Crystals of three elements and their mean nearest-neighbour distance and band gap

We calculated mean nearest-neighbour distance and band gap for 7 crystals of three elements with revM06, using VASP 6.6.1, and put the results in the table below. Just to be clear, the mean atomic mass comes from the formula, not from the calculations.

| crystal | structure | mean atomic mass (u) | mean nearest-neighbour distance (Å) | band gap (eV) |
|---|---|---|---|---|
| Al3GaO6 | R3 | 24.7 | 1.86 | 9.2 |
| AlGaO3 | R3c | 28.9 | 1.87 | 8.3 |
| AlGa3O6 | R3 | 33.2 | 1.89 | 7.6 |
| LaAlO3 | cubic perovskite | 42.8 | 2.05 | 6.8 |
| LaAlS3 | cubic perovskite | 52.4 | 2.53 | 2.0 |
| AlAuTe2 | I-42d | 119.8 | 2.65 | 2.7 |
| AlAgTe2 | I-42d | 97.5 | 2.67 | 3.6 |

AlAgTe2 has the largest mean nearest-neighbour distance here, 2.67 Å. At the other end is Al3GaO6, with 1.86 Å. Roughly speaking, crystals with a higher mean atomic mass tend to have a larger mean nearest-neighbour distance too. It doesn't hold for AlAuTe2 compared with AlAgTe2. Its mean atomic mass is higher (119.8 u against 97.5 u), yet its mean nearest-neighbour distance, at 2.65 Å, is smaller than that of AlAgTe2, at 2.67 Å.